## Effective electron masses in crystals that contain tin, calculated values

The table lists the effective electron masses of 9 crystals that contain tin, calculated with r2SCAN in VASP. The column of mean atomic mass is taken from the formula of each crystal.

| crystal | mean atomic mass (u) | electron mass (mₑ) |
|---|---|---|
| HfSn3O8 (Pmmm) | 55 | 0.282 |
| SiGeSnO6 (P2) | 35 | 0.499 |
| Na2WSnO6 (R-3) | 44 | 0.685 |
| Cs4Sn3PbBr12 (Im-3m) | 103 | 0.159 |
| Ba4CaSn5O15 (P4/mmm) | 57 | 0.211 |
| Si2Ge3Sn (Imm2) | 65 | 0.263 |
| TiCd2SnO6 (R3) | 49 | 0.360 |
| MgCdSn2O4 (Pm) | 55 | 0.441 |
| Cd3Cu2Sn3O8 (C2) | 59 | 0.519 |

In most cases, a crystal with a larger effective electron mass has a lower mean atomic mass. Cd3Cu2Sn3O8 has a larger effective electron mass than TiCd2SnO6 (0.519 mₑ against 0.360 mₑ). Its mean atomic mass, at 59 u, is nevertheless higher than the 49 u of TiCd2SnO6. The largest effective electron mass is found for Na2WSnO6 and the smallest for Cs4Sn3PbBr12, with 0.685 mₑ and 0.159 mₑ.